**Table of volume per atom and density for crystals that contain chlorine**

The table below gives the volume per atom and density of 10 crystals that contain chlorine, calculated with PBE in the unnamed code. Unlike the other columns, the mean atomic mass needs no calculation, since the formula alone fixes it.

```
crystal,mean atomic mass (u),volume per atom (Å³),density (g/cm³)
Cs2Cl (Pnnm),100,63.56,2.6
Zn3Cl2 (P-3m1),53,22.24,4.0
Cr3Cl (I4/mmm),48,15.70,5.1
W2Cl3 (P6/mmm),95,26.41,6.0
W6Cl (R-3),163,16.35,16.5
KZr2Cl6 (P-3m1),48,24.97,3.2
TaCl2F (P6/mmm),68,21.85,5.1
ReCl (wurtzite),111,15.60,11.8
ZnIn2Cl4 (I4/mmm),62,32.46,3.2
SiCl5 (P-3m1),34,43.49,1.3
```

Of all the crystals listed, Cs2Cl has the largest volume per atom (63.56 Å³) and ReCl the smallest (15.60 Å³). Compare volume per atom and density and you find that the larger the volume per atom, the lower the density, in most but not all cases. W2Cl3 and Zn3Cl2 run against this: W2Cl3 has the larger volume per atom (26.41 Å³ against 22.24 Å³), yet its density is higher (6.0 g/cm³ against 4.0 g/cm³). W2Cl3 is denser than Zn3Cl2 even though it has the larger volume per atom. The reason is that its atoms are heavier on average, 95 u against 53 u. Density is mean atomic mass over volume per atom, so the heavier atoms more than make up for the extra room.

As a rule, volumes from PBE are slightly larger than measured, so the densities are slightly underestimated.